**Table of crystals that contain tellurium with mean nearest-neighbour distance and density**

The following table holds mean nearest-neighbour distance and density of 20 crystals that contain tellurium, as computed with MACE-MPA-0 in MACE. The mean atomic mass follows from the formula of each crystal and is no output of the calculations.

```
crystal               mean nearest-neighbour distance (Å)  mean atomic mass (u)  density (g/cm³)
Hg2TeSe (P-4m2)                                     2.779                   152             7.41
Ga2TeS (R-3m)                                       2.783                    75             5.51
MoTe2O9 (P4/mmm)                                    1.913                    41             4.87
YGaIn2Te6 (P-6m2)                                   2.919                   115             5.37
Pb2TeSe (P3m1)                                      3.019                   155             6.22
LiY3Te2S3 (P-62m)                                   2.557                    69             2.94
Cd6TeSe2S3 (Cm)                                     2.632                    88             5.01
WTeO6 (Cmmm)                                        1.922                    51             5.52
Ni3TeO6 (R3)                                        1.988                    40             6.18
YTe (NiAs type)                                     3.109                   108             6.04
MgZnAlCuTe4 (I-4)                                   2.668                    86             4.74
Ga3CuP2Te2 (P-4m2)                                  2.468                    74             5.03
Zn6Cd6Te2SeS9 (P31m)                                2.448                    70             4.66
CdFeTe2 (P-4m2)                                     2.709                   106             5.43
Ba2Sn2Te3Se3 (P-6m2)                                3.022                   113             5.62
Sb2Te3 (Immm)                                       3.074                   125             6.45
GeBiSbTe4 (I-4m2)                                   3.033                   131             6.59
MgZn3Te2Se2 (Pm)                                    2.558                    79             4.76
Pb4TeSe3 (R-3m)                                     3.142                   149             7.87
CdHg3Te2Se2 (Cmm2)                                  2.763                   141             6.90
```

For the mean nearest-neighbour distance, Pb4TeSe3 leads the table with 3.142 Å, and MoTe2O9 comes last with 1.913 Å. We see a general tendency for a larger mean nearest-neighbour distance to go with a higher mean atomic mass. Compare YTe with Hg2TeSe: the mean nearest-neighbour distance of YTe is larger (3.109 Å against 2.779 Å), and still its mean atomic mass is lower, at 108 u against 152 u.